# Calculated densities of states near the Fermi level of crystals that contain silicon

Listed here are 20 crystals that contain silicon with their densities of states near the Fermi level. The values were calculated with r2SCAN, using GPAW. Before these calculations, the structures were relaxed with PBEsol. The mean atomic mass requires no calculation beyond the formula itself. It should be borne in mind that calculations of this sort cannot establish whether all of these crystals can be made. Some exist only on paper.

| crystal | DOS within 0.2 eV of the Fermi level (states/eV per atom) | mean atomic mass (u) |
|---|---|---|
| TiSi2 (Cmcm) | 0.242 | 34.7 |
| Si2Ge3C3 (P3m1) | 0.247 | 38.8 |
| Ti2Si3Ge (C2) | 0.341 | 42.1 |
| NiSi (rock salt) | 0.551 | 43.4 |
| TiNb2Si6 (C222) | 0.237 | 44.7 |
| NiPd2Si6 (Immm) | 0.262 | 48.9 |
| ZrVSi2 (Immm) | 0.488 | 49.6 |
| Ti3Co3Si2Ge (P-62m) | 0.672 | 49.9 |
| TiPdSi2 (Pmn2_1) | 0.381 | 52.6 |
| TaSiC2 (P6_3mc) | 0.314 | 58.3 |
| CoPd3Si3Ge (Pm) | 0.265 | 66.9 |
| TiWSi2 (Pmc2_1) | 0.647 | 72.0 |
| Si3Pb (R3m) | 0.071 | 72.9 |
| SiSb (rock salt) | 0.388 | 74.9 |
| WSi2 (fluorite) | 0.725 | 80.0 |
| NiPtSiGe (Pmn2_1) | 0.262 | 88.6 |
| WSiGe (Cmmm) | 0.123 | 94.9 |
| SiGe2Pb (P3m1) | 0.111 | 95.1 |
| Ta3SiGe4 (P-43m) | 0.674 | 107.7 |
| Ta2Si (I4/mcm) | 0.505 | 130.0 |

The values give no sign of a systematic link between the mean atomic mass and the density of states near the Fermi level. TiWSi2 and Si3Pb have almost the same mean atomic mass (72.0 u and 72.9 u), but their densities of states near the Fermi level differ clearly: 0.647 states/eV per atom against 0.071 states/eV per atom. At one end of the range stands WSi2, with a density of states near the Fermi level of 0.725 states/eV per atom. At the other stands Si3Pb, with 0.071 states/eV per atom.